# Data set of mean nearest-neighbour distance and density for crystals of space group P4/mmm

For 16 crystals of space group P4/mmm, the table reports the mean nearest-neighbour distance and density. These are calculated values: the unnamed code was used with rVV10 throughout. The mean atomic mass depends only on the formula and is listed for reference, not as a calculated result.

```
crystal	mean nearest-neighbour distance (Å)	density (g/cm³)	mean atomic mass (u)
MnIr	2.6458	15.266	123.6
CdPbO2	2.5228	9.052	87.9
MgPb3O4	2.2614	8.496	88.7
TiNbN2	2.1800	6.682	42.2
Sr2HfSnO6	2.2306	6.664	56.8
Cd4Se3S	2.8086	6.393	89.8
Y2InCu	3.1681	6.042	89.0
Sr2TiRuO6	2.1267	5.636	42.0
CaCdO2	2.3960	5.539	46.1
ZnO	2.0225	4.698	40.7
ScInP2	2.7171	4.447	55.4
AlInP2	2.6856	4.337	50.9
CsLiCdF4	2.3599	3.921	46.9
CuCl2	2.2712	2.965	44.8
MnCl2	2.3762	2.469	41.9
MgO	1.9998	2.110	20.2
```

As a general tendency, the mean atomic mass is higher where the mean nearest-neighbour distance is larger. CaCdO2 and MgPb3O4 go against this tendency. The mean nearest-neighbour distance of CaCdO2 (2.3960 Å) is larger than that of MgPb3O4 (2.2614 Å), yet its mean atomic mass (46.1 u) is lower than the mean atomic mass of MgPb3O4 (88.7 u). Likewise, MnCl2 has a larger mean nearest-neighbour distance than Sr2HfSnO6 (2.3762 Å and 2.2306 Å), yet the mean atomic mass of MnCl2 (41.9 u) is lower than the mean atomic mass of Sr2HfSnO6 (56.8 u).